I calculated the minimum direct gaps of 10 crystals of three elements with AM05 in VASP 6.6.1, and the results are in the table below. Before these calculations, the structures had been relaxed with r2SCAN. The mean atomic mass is given by the formula alone, so it is not a calculated result.

```
crystal    structure  minimum direct gap (eV)  mean atomic mass (u)
Na2SO4          Fddd                    5.465                 20.29
AlB2N3          P3m1                    4.148                 15.10
CaWO4         I4_1/a                    4.044                 47.99
Na3SbS4        I-43m                    2.003                 39.87
Au3PS3           R3c                    1.842                102.58
MgRh2O4       spinel                    1.046                 42.02
AlIn5P6           Cm                    0.919                 65.58
La3Au3As4      I-43d                    0.559                130.73
Cd4Te3S           Cm                    0.371                108.06
Cd3Te2S           Cm                    0.278                104.08
```

On the whole, the mean atomic mass tends to be lower where the minimum direct gap is larger. This does not hold for La3Au3As4 and Cd3Te2S. Although La3Au3As4 has a larger minimum direct gap, 0.559 eV against 0.278 eV, its mean atomic mass of 130.73 u is higher than the 104.08 u of Cd3Te2S.

If you separate the 3 crystals that contain oxygen from the others, the mean minimum direct gap comes to 3.518 eV for them and 1.446 eV for the rest. Na2SO4 has the largest minimum direct gap in the table, 5.465 eV, and Cd3Te2S the smallest, 0.278 eV.